The values in this table were calculated, not taken from elsewhere: effective electron mass, mean nearest-neighbour distance and density for 15 crystals that contain magnesium, from PBEsol runs in VASP.

```
crystal       structure  electron mass (mₑ)  mean nearest-neighbour distance (Å)  density (g/cm³)
MgZn3C4N8            C2               0.801                                 1.42              3.0
Mg3ZnF8            Immm               0.538                                 1.99              3.6
La2MgGeO6        P4/mmm               0.512                                 2.03              6.8
MgCl2            Pna2_1               0.447                                 2.34              1.8
BaMgHfTiO6        F-43m               0.341                                 2.13              6.3
Mg5Cd2Se7          Immm               0.334                                 2.74              5.1
MgZn2O3            C2/m               0.230                                 2.12              5.8
Mg4TeSeS2           R3m               0.217                                 2.51              3.0
Mg2Cd2TeSeS2         Pm               0.167                                 2.53              4.2
Mg3Zn3Se4S2       P-4m2               0.160                                 2.43              3.9
K4Mg4Sb3As         I4mm               0.151                                 3.05              3.2
Mg5HgTe5S            Cm               0.149                                 2.68              4.4
Mg3Zn5Te8          Pmm2               0.115                                 2.66              4.9
MgCd7Se2S6         P3m1               0.110                                 2.53              4.7
MgZnCd2Te4           Pm               0.088                                 2.72              5.3
```

There was a general tendency for a larger mean nearest-neighbour distance to go with a smaller effective electron mass. Mg5Cd2Se7 and MgCd7Se2S6 did not fit this. The mean nearest-neighbour distance of Mg5Cd2Se7 was larger (2.74 Å against 2.53 Å), but its effective electron mass was larger, 0.334 mₑ against 0.110 mₑ. The smallest mean nearest-neighbour distance belonged to MgZn3C4N8 (1.42 Å) and the largest mean nearest-neighbour distance to K4Mg4Sb3As (3.05 Å).